The table lists the formation energy and density of 15 crystals of space group C2/m, calculated with r2SCAN in VASP. The mean atomic mass comes from the formula alone, not from the calculations.

| crystal | formation energy (eV/atom) | density (g/cm³) | mean atomic mass (u) |
|---|---|---|---|
| YSc4AlN6 | -1.935 | 4.5 | 31.6 |
| Al3WMo2O12 | -2.684 | 6.0 | 36.0 |
| LiTaO3 | -2.910 | 6.6 | 47.2 |
| Na6ZnSb2 | -0.348 | 3.0 | 49.6 |
| Ta2Nb2V3N7 | -1.145 | 9.5 | 57.0 |
| ZrWSn2S8 | -0.773 | 4.5 | 64.1 |
| Hf3Ti2NbN6 | -1.843 | 10.4 | 67.3 |
| Sb4PIO4 | -0.856 | 6.3 | 70.9 |
| TaW3Si8 | -0.318 | 9.7 | 79.8 |
| Al3Cu3Ir2 | -0.474 | 10.4 | 82.0 |
| ZrHf5N6 | -1.993 | 12.8 | 89.0 |
| In6Br5Cl | -0.817 | 5.1 | 93.7 |
| Ge3SnTe2Se2 | -0.115 | 6.0 | 93.7 |
| AlGaTe3 | -0.360 | 5.5 | 95.9 |
| GeSn4PbSe6 | -0.400 | 6.3 | 102.4 |

Sorting by the formation energy does not give any clear pattern in the density.